Crystals that contain nickel and their calculated mean nearest-neighbour distance, formation energy and density

The table lists the mean nearest-neighbour distance, formation energy and density of 8 crystals that contain nickel, calculated with PBEsol in VASP. Unlike the other quantities, the mean atomic mass is obtained from the formula rather than from the calculations.

| crystal | mean nearest-neighbour distance (Å) | mean atomic mass (u) | formation energy (eV/atom) | density (g/cm³) |
|---|---|---|---|---|
| AlNiCuMo (Pmmm) | 2.6003 | 61.3 | -0.048 | 7.9 |
| In2Ni3Sn2 (C2/m) | 2.5791 | 91.9 | -0.242 | 8.7 |
| TaNiSi2 (P4/mmm) | 2.6131 | 74.0 | -0.339 | 9.3 |
| Ni2Ge (P-62m) | 2.3664 | 63.3 | -0.363 | 9.1 |
| NiAgO2 (P-4m2) | 1.9608 | 49.6 | -0.496 | 7.1 |
| Sc3NiPt2 (P-3m1) | 2.7471 | 97.3 | -0.984 | 9.7 |
| Al6NiPtRh4 (P4/mmm) | 2.5614 | 68.9 | -0.984 | 8.7 |
| La4NiCuO8 (Cmmm) | 2.1716 | 57.6 | -2.729 | 6.9 |

Sc3NiPt2 has the highest density in the table (9.7 g/cm³), and La4NiCuO8 the lowest density (6.9 g/cm³). The data show a tendency for the mean atomic mass to be higher in crystals whose density is higher. Ni2Ge and In2Ni3Sn2 depart from this tendency. Ni2Ge has the higher density (9.1 g/cm³ against 8.7 g/cm³), yet its mean atomic mass (63.3 u) is lower than that of In2Ni3Sn2 (91.9 u). The lower density of In2Ni3Sn2 relative to Ni2Ge, despite its heavier atoms, follows entirely from its volume per atom, 17.5 Å³ compared with 11.6 Å³.